Listed are 9 crystals that contain oxygen. For each, density, Young's modulus, Debye temperature and mean nearest-neighbour distance were calculated with SevenNet-l3i5, using SevenNet 0.13.0.

<table>
<tr><th>crystal</th><th>structure</th><th>density (g/cm³)</th><th>Young's modulus (GPa)</th><th>elastic Debye temperature (K)</th><th>mean nearest-neighbour distance (Å)</th></tr>
<tr><td>LiAg2AsO4</td><td>I-42m</td><td>5.39</td><td>29.9</td><td>196.28</td><td>1.96</td></tr>
<tr><td>Ba2SO5</td><td>C2/m</td><td>4.33</td><td>30.0</td><td>202.51</td><td>1.86</td></tr>
<tr><td>HfTiPb2O6</td><td>Amm2</td><td>8.78</td><td>111.7</td><td>303.11</td><td>2.05</td></tr>
<tr><td>MgZn6CdO8</td><td>Cm</td><td>5.28</td><td>97.2</td><td>371.06</td><td>2.01</td></tr>
<tr><td>HfMnO3</td><td>R-3</td><td>7.49</td><td>135.7</td><td>374.46</td><td>2.07</td></tr>
<tr><td>BaSrZrTiO6</td><td>Pmm2</td><td>5.42</td><td>181.7</td><td>498.68</td><td>2.13</td></tr>
<tr><td>BaSrScTaO6</td><td>F-43m</td><td>6.48</td><td>217.7</td><td>501.62</td><td>2.20</td></tr>
<tr><td>AlGaCu2O4</td><td>P2/c</td><td>5.55</td><td>165.1</td><td>506.11</td><td>1.90</td></tr>
<tr><td>Mg2Ti3SnO10</td><td>Cm</td><td>4.02</td><td>164.7</td><td>571.47</td><td>1.93</td></tr>
</table>

- The highest Young's modulus in the table is that of BaSrScTaO6 (217.7 GPa), the lowest that of LiAg2AsO4 (29.9 GPa).
- Young's modulus and Debye temperature tend to rise together across the table.
- BaSrZrTiO6 and Mg2Ti3SnO10 do not follow this tendency. The Young's modulus of BaSrZrTiO6 is higher (181.7 GPa vs. 164.7 GPa), yet its Debye temperature is lower than that of Mg2Ti3SnO10 (498.68 K vs. 571.47 K).

The data say nothing about whether the crystals can be prepared. Some of them are purely hypothetical.